# Table of ionisation energy and electron affinity for films that contain tellurium

Listed below are 19 films that contain tellurium and their ionisation energy and electron affinity, each computed in VASP 6.6.1 with r2SCAN. The crystal structures used here had previously been relaxed with PBEsol.

| crystal | crystal structure | film | ionisation energy (eV) | electron affinity (eV) |
|---|---|---|---|---|
| TeSe5(100) | C2 | 5.3 Å | 5.97 | 5.41 |
| Pd2TeSe3(100) | P2_1 | 6.3 Å | 4.98 | 4.95 |
| RhAsTe(001) | – | 12 Å, As at the surface | 4.91 | 4.67 |
| IrSbTe(100) | Pca2_1 | 12.8 Å | 4.93 | 4.61 |
| CdHg2Te3(010) | Imm2 | 20.8 Å | 5.21 | 4.57 |
| BiSbTe2S(010) | Pm | 14.7 Å | 4.99 | 4.30 |
| GeTe(11-20) | R3m | 10.4 Å | 4.80 | 4.17 |
| LiBiTeSe(100) | Pmn2_1 | 8.9 Å | 5.14 | 4.17 |
| Ag2Te(001) | P2_1/c | 15.2 Å | 4.17 | 4.13 |
| Ge4SnTe2S3(11-20) | R3m | 8.1 Å | 4.92 | 4.00 |
| GeSn4Te5(11-20) | R-3m | 8.8 Å | 4.49 | 3.97 |
| Sm2TeO2(101) | I4/mmm | 3.8 Å | 3.68 | 3.60 |
| MgCdTeS(11-20) | R3m | 6.5 Å | 5.97 | 3.57 |
| Pb3Te2S(100) | I4/mmm | 4.5 Å | 4.89 | 3.53 |
| Bi2Sb2Te3S3(010) | Cm | 4.1 Å | 5.18 | 3.48 |
| Zn3Hg2Te5(100) | I-4m2 | 4.4 Å | 5.15 | 3.36 |
| Pb3TeSe2(010) | P2_1/m | 4.4 Å | 4.94 | 3.28 |
| MgTe(11-20) | wurtzite | 6.8 Å | 6.05 | 2.85 |
| Mg3Te2S(11-20) | P3m1 | 4.4 Å | 6.01 | 2.81 |

The electron affinities and ionisation energies in the table show no consistent connection. For Sm2TeO2(101) and MgCdTeS(11-20), the electron affinities agree closely (3.60 eV and 3.57 eV), while the ionisation energy is 3.68 eV for the first and 5.97 eV for the second.